The table lists the refractive index and mean nearest-neighbour distance of 11 crystals of space group I-4m2, calculated with PBEsol in VASP.

| crystal | long-wavelength refractive index | mean nearest-neighbour distance (Å) |
|---|---|---|
| NbGaO4 | 2.33 | 1.9625 |
| KNaPdH4 | 1.79 | 1.9386 |
| LaNbSi2O8 | 2.15 | 1.7449 |
| LiZnInS2 | 2.93 | 2.5641 |
| KLiCdTe2 | 2.52 | 3.0210 |
| ScNbO4 | 2.30 | 1.9861 |
| YTaSi2O8 | 2.05 | 1.7218 |
| Hf2TiSiO8 | 2.12 | 1.7796 |
| AlGa2P3 | 3.13 | 2.3588 |
| SnSiO4 | 1.93 | 1.8337 |
| YV2BiO8 | 2.25 | 1.8182 |

Across the table, refractive index and mean nearest-neighbour distance tend to increase together: crystals with a higher refractive index mostly have a larger mean nearest-neighbour distance. LaNbSi2O8 and KNaPdH4 depart from this tendency. LaNbSi2O8 has the higher refractive index (2.15 against 1.79), yet its mean nearest-neighbour distance (1.7449 Å) is smaller than that of KNaPdH4 (1.9386 Å). The mean nearest-neighbour distance ranges from 1.7218 Å for YTaSi2O8 to 3.0210 Å for KLiCdTe2.